Crystals of three elements: calculated electronic permittivity, minimum direct gap and birefringence

The following table gives calculated electronic permittivity, minimum direct gap and birefringence for 14 crystals of three elements. The calculations used PBEsol and were carried out in VASP.

| crystal | structure | electronic relative permittivity | minimum direct gap (eV) | birefringence, extraordinary less ordinary index |
|---|---|---|---|---|
| TiCoP | half-Heusler | 18.11 | 2.2 | 0.0000 |
| Mg3SbH3 | Pm-3m | 7.05 | 1.5 | 0.0000 |
| Sc3GaN4 | P-43m | 6.70 | 1.9 | 0.0000 |
| ZnBe2N2 | P-3m1 | 6.03 | 3.6 | 0.2485 |
| ScAl2N3 | I-4m2 | 5.56 | 2.4 | 0.0334 |
| TiSiO4 | I-4m2 | 5.02 | 2.4 | 0.0673 |
| CsInS2 | I4/mcm | 4.86 | 2.1 | 0.2851 |
| ScTaO4 | I-4m2 | 4.80 | 3.0 | -0.0864 |
| LaYO3 | P-3m1 | 4.72 | 3.9 | -0.0337 |
| Y2Hf2O7 | Fd-3m | 4.57 | 3.2 | 0.0000 |
| SiGeO4 | I4_1/amd | 4.17 | 2.1 | 0.0059 |
| AlGaO3 | R-3 | 3.77 | 4.2 | -0.0129 |
| BaLiF3 | cubic perovskite | 2.68 | 6.6 | 0.0000 |
| NaYF4 | R-3m | 2.23 | 6.8 | 0.0067 |

In most rows, a larger minimum direct gap is paired with a lower electronic permittivity. Treat this as a tendency, not a rule. When ZnBe2N2 and SiGeO4 are compared, the tendency is reversed: ZnBe2N2 has the larger minimum direct gap, 3.6 eV against 2.1 eV, yet its electronic permittivity is higher, 6.03 against 4.17. Averaged over the 3 crystals that contain yttrium, the minimum direct gap is 4.6 eV, compared with 2.9 eV for the remaining crystals. The largest minimum direct gap in the table belongs to NaYF4, and the smallest minimum direct gap belongs to Mg3SbH3.